The table lists 9 crystals of space group R3m with their Poisson's ratio and minimum optical phonon frequency. We calculate all values with PET-MAD-S 1.6 in UPET.

| crystal | Poisson's ratio | min. optical phonon at Γ (cm⁻¹) |
|---|---|---|
| Zn4CdTeSe4 | 0.3038 | 27.1 |
| Ga3In2Sb4P | 0.2737 | 29.3 |
| Mg4CdSe5 | 0.3381 | 31.1 |
| Si2GeSn2 | 0.2835 | 36.7 |
| Ag4PbP10 | 0.3135 | 40.4 |
| Al5Sb3P2 | 0.2713 | 41.2 |
| Y4GaN5 | 0.3661 | 48.1 |
| Mg2AsBr | 0.3136 | 49.3 |
| Y2ScAlN4 | 0.2489 | 118.7 |

Y2ScAlN4 has the highest minimum optical phonon frequency in the table, at 118.7 cm⁻¹. Zn4CdTeSe4 has the lowest, at 27.1 cm⁻¹. We find no clear link between the minimum optical phonon frequency and the Poisson's ratio in these crystals.